Calculated defect formation energy and density of states near the Fermi level are given below for 9 point defects in crystals that contain tungsten. All values were obtained with PBEsol using the unnamed code.

\begin{tabular}{lrrrr}
\hline
crystal & crystal structure & defect & defect formation energy (eV) & DOS within 0.4 eV of the Fermi level (states/eV per atom) \\
\hline
WMo4C5 & Amm2 & W-on-Mo antisite (site 2 of 2), cell of 30 atoms & -0.041 & 0.2 \\
WP2 & C2/m & P interstitial, cell of 37 atoms & 4.889 & 0.3 \\
Hf4WC5 & R-3m & Hf vacancy (site 2 of 2), cell of 29 atoms & 9.522 & 0.4 \\
NbAl6W & P4/mmm & Nb-on-Al antisite (next to 8 Al, 2 Nb and 2 W), cell of 32 atoms & 1.095 & 0.4 \\
Ti3Al8W & Amm2 & W-on-Ti antisite (site 1 of 3), cell of 36 atoms & 1.397 & 0.5 \\
WMo & Cmme & H interstitial, cell of 37 atoms & 0.471 & 0.5 \\
PdPtW & Imm2 & Pd vacancy, −1.2\% biaxial strain in the (001) plane, cell of 26 atoms & 2.326 & 0.6 \\
W5Ge3 & P6\_3/mcm & W-on-Ge antisite, cell of 32 atoms & 0.088 & 0.6 \\
Ta3W2 & Fmmm & W vacancy, cell of 34 atoms & 4.056 & 0.9 \\
\hline
\end{tabular}

Within this set, the defect formation energy and the density of states near the Fermi level vary largely independently of each other. The defect formation energy ranges from -0.041 eV for the W-on-Mo antisite in WMo4C5 to 9.522 eV for the Hf vacancy in Hf4WC5.

These are neutral defects, with energies calculated for atoms exchanged with the pure elements.